## Computed gap between filled and empty levels and outward shift of the neighbours for silicon vacancies

Here we have 11 silicon vacancies. For each one, the gap between filled and empty levels and outward shift of the neighbours were calculated with PBE in VASP 6.6.1.

```json
[
  {"crystal": "Si", "crystal structure": "R-3", "defect": "Si vacancy (site 2 of 2), cell of 31 atoms", "gap between filled and empty levels (eV)": 0.00, "mean outward shift of neighbours (Å)": -0.4},
  {"crystal": "HfSi3O8", "crystal structure": "P2", "defect": "Si vacancy (site 1 of 3), cell of 23 atoms", "gap between filled and empty levels (eV)": 0.00, "mean outward shift of neighbours (Å)": 0.2},
  {"crystal": "ZrHfSi2O8", "crystal structure": "I-4m2", "defect": "Si vacancy (site 1 of 2), cell of 35 atoms", "gap between filled and empty levels (eV)": 0.00, "mean outward shift of neighbours (Å)": 0.1},
  {"crystal": "Si5Sn3", "crystal structure": "P-43m", "defect": "Si vacancy (next to 1 Si and 3 Sn), cell of 31 atoms", "gap between filled and empty levels (eV)": 0.00, "mean outward shift of neighbours (Å)": -0.2},
  {"crystal": "HfSi2SnO8", "crystal structure": "I-4m2", "defect": "Si vacancy (site 2 of 2), cell of 35 atoms", "gap between filled and empty levels (eV)": 0.00, "mean outward shift of neighbours (Å)": 0.2},
  {"crystal": "SiGe7", "crystal structure": "P3m1", "defect": "Si vacancy, cell of 31 atoms", "gap between filled and empty levels (eV)": 0.06, "mean outward shift of neighbours (Å)": 0.0},
  {"crystal": "Si2Ge", "crystal structure": "Cm", "defect": "Si vacancy (site 8 of 8), cell of 23 atoms", "gap between filled and empty levels (eV)": 0.12, "mean outward shift of neighbours (Å)": 0.2},
  {"crystal": "Si2GeN4", "crystal structure": "Pm", "defect": "Si vacancy (site 4 of 4), cell of 27 atoms", "gap between filled and empty levels (eV)": 0.13, "mean outward shift of neighbours (Å)": 0.3},
  {"crystal": "SnSiO4", "crystal structure": "I4_1/amd", "defect": "Si vacancy, cell of 35 atoms", "gap between filled and empty levels (eV)": 0.17, "mean outward shift of neighbours (Å)": 0.0},
  {"crystal": "Si3N4", "crystal structure": "P31c", "defect": "Si vacancy (site 1 of 2), cell of 27 atoms", "gap between filled and empty levels (eV)": 0.60, "mean outward shift of neighbours (Å)": 0.5},
  {"crystal": "SiGeO4", "crystal structure": "I-4", "defect": "Si vacancy, cell of 29 atoms", "gap between filled and empty levels (eV)": 3.11, "mean outward shift of neighbours (Å)": -0.3}
]
```

Now compare the outward shift of the neighbours with the gap between filled and empty levels. In this table there is no clear relation between them.